Tungsten-doped crystals: substitution energy, change in volume per atom and distance to the site's neighbours

The table below gives the substitution energy, change in volume per atom and distance to the site's neighbours for 9 tungsten-doped crystals. All numbers come from r2SCAN calculations run in the unnamed code.

| crystal | crystal structure | defect | substitution energy (eV) | change in volume (%) | mean distance to neighbours (Å) |
|---|---|---|---|---|---|
| CrIr3 | Cu3Au type | W-doped, cell of 32 atoms | −0.428 | 0.72 | 2.7065 |
| Pd | fcc | W-doped, cell of 27 atoms | −1.344 | −0.04 | 2.7138 |
| Nb | bcc | W-doped, cell of 32 atoms | −0.061 | −0.42 | 2.8146 |
| Nb6AsP5 | C2 | W-doped, cell of 60 atoms | 1.244 | −0.42 | 2.5175 |
| Ba2Nb5O9 | P4/mmm | W-doped, cell of 32 atoms | 2.106 | −0.70 | 2.0762 |
| Zr2HfTiN4 | P2/m | W-doped, cell of 32 atoms | 3.727 | −1.23 | 2.2643 |
| ScAl | CsCl type | W-doped, cell of 32 atoms | 2.094 | −1.25 | 2.8400 |
| Sc6InCd | P-6m2 | W-doped, cell of 24 atoms | 1.145 | −2.21 | 3.0951 |
| Lu8Te | P-62m | W-doped, cell of 27 atoms | 2.434 | −2.62 | 3.4207 |

When the change in volume per atom is larger, the substitution energy is usually lower. Comparing W-doped Ba2Nb5O9 and W-doped Sc6InCd shows an exception. The change in volume per atom is larger for W-doped Ba2Nb5O9 (−0.70 %) than for W-doped Sc6InCd (−2.21 %). The substitution energy, however, is higher for W-doped Ba2Nb5O9 (2.106 eV) than for W-doped Sc6InCd (1.145 eV). Of all crystals in the table, W-doped CrIr3 has the largest change in volume per atom, at 0.72 %. W-doped Lu8Te has the smallest change in volume per atom, at −2.62 %.

All defects here carry no charge. The energies refer to atoms exchanged with the pure elements.